### Crystals that contain yttrium compared by product of resistivity and mean free path, volume per atom and Drude plasma energy

This table holds product of resistivity and mean free path, volume per atom and Drude plasma energy for 9 crystals that contain yttrium. The values come from PBEsol calculations run in the unnamed plane-wave code. The mean atomic mass needs no calculation, since the formula already fixes it.

```
crystal,structure,resistivity × mean free path (×10⁻¹⁶ Ω m²),volume per atom (Å³),Drude plasma energy (eV),mean atomic mass (u)
YAgSn,P6_3mc,64.3,22.93,2.05,105.2
YNiC2,Amm2,20.7,11.81,3.11,42.9
YAl2,cubic Laves,17.4,19.83,3.50,47.6
YTe,WC type,12.9,28.31,3.63,108.3
YRh3B,Pm-3m,11.9,14.29,3.85,81.7
YNi2P2,I4/mmm,15.4,13.64,4.19,53.6
YNi2Si2,I4/mmm,9.8,14.55,5.02,52.5
YSi2,I4/mmm,14.0,20.83,5.49,48.4
YHfN2,R-3m,11.6,12.62,6.42,73.9
```

There is a tendency for the product of resistivity and mean free path to be smaller in crystals whose Drude plasma energy is higher. YNi2P2 and YTe go against this. The Drude plasma energy is 4.19 eV for YNi2P2 and 3.63 eV for YTe, while the product of resistivity and mean free path is 15.4 ×10⁻¹⁶ Ω m² for YNi2P2 and 12.9 ×10⁻¹⁶ Ω m² for YTe, so YNi2P2 has the larger product of resistivity and mean free path despite its higher Drude plasma energy. YAgSn tops the table in product of resistivity and mean free path with 64.3 ×10⁻¹⁶ Ω m², while YNi2Si2 comes last with 9.8 ×10⁻¹⁶ Ω m².